### Computed values for crystals that contain indium: volume per atom and density

Calculations with AM05, performed in SIESTA, provide the volume per atom and density of 9 crystals that contain indium, which are shown in the table.

| crystal | volume per atom (Å³) | density (g/cm³) |
|---|---|---|
| LiInSi (half-Heusler) | 20.13 | 4.120 |
| LiInTeSe (I2_12_12_1) | 29.92 | 4.556 |
| Al2In3Sb5 (I-4m2) | 32.78 | 5.103 |
| AlIn (P4/mmm) | 21.01 | 5.604 |
| YSc2InN4 (I4/mmm) | 12.50 | 5.807 |
| YIn4N5 (I4/mmm) | 13.19 | 7.785 |
| Zn3In (I4/mmm) | 16.38 | 7.882 |
| InN (NiAs type) | 13.16 | 8.127 |
| InNi3N (Pm-3m) | 11.18 | 9.057 |

The volume per atom and the density tend to move in opposite directions: most crystals with a larger volume per atom have a lower density. The comparison of Al2In3Sb5 with LiInSi runs against this pattern. Although Al2In3Sb5 has a larger volume per atom (32.78 Å³ versus 20.13 Å³), its density of 5.103 g/cm³ is higher than that of LiInSi (4.120 g/cm³). Although Al2In3Sb5 has the larger volume per atom, it is the denser of the two because its atoms are heavier on average, with a mean atomic mass of 100.72 u compared with 49.95 u for LiInSi. Averaged over the 4 crystals that contain nitrogen, the density is 7.694 g/cm³. For the remaining crystals the mean is 5.453 g/cm³.